**Computed work function, net spin moment per atom, surface energy and density of states near the Fermi level of films with (100) faces**

The table below lists work function, net spin moment per atom, surface energy and density of states near the Fermi level for 10 films with (100) faces, all calculated with PBEsol in GPAW 26.7.0.

```
crystal	crystal structure	film	work function (eV)	net moment per atom (μB)	surface energy (J/m²)	DOS within 0.2 eV of the Fermi level (states/eV per atom)
FeNi4(100)	C2/m	10.7 Å	4.968	1.06	2.723	1.29
CoRuSi2(100)	P2_1	4.6 Å	4.677	0.04	2.751	0.95
VAl3(100)	I4/mmm	5.6 Å	4.480	0.11	2.076	0.69
MnAs(100)	Pnma	5.4 Å	4.704	1.41	2.081	0.67
YMnSi(100)	P4/nmm	9.7 Å	3.561	0.64	1.836	0.85
FeP(100)	Pnma	7.6 Å	5.032	0.45	2.885	0.79
TiVO4(100)	I-4m2	3.7 Å	4.729	0.10	0.533	0.56
Co3Pd(100)	Imm2	3.9 Å	4.675	1.51	2.530	1.15
InCo2Sb(100)	P2_1	14.8 Å	4.230	0.21	1.417	0.90
Mn2SiGe(100)	P2_1	13.7 Å	4.367	0.69	1.896	0.63
```

There is no obvious pattern connecting density of states near the Fermi level with net spin moment per atom in the table.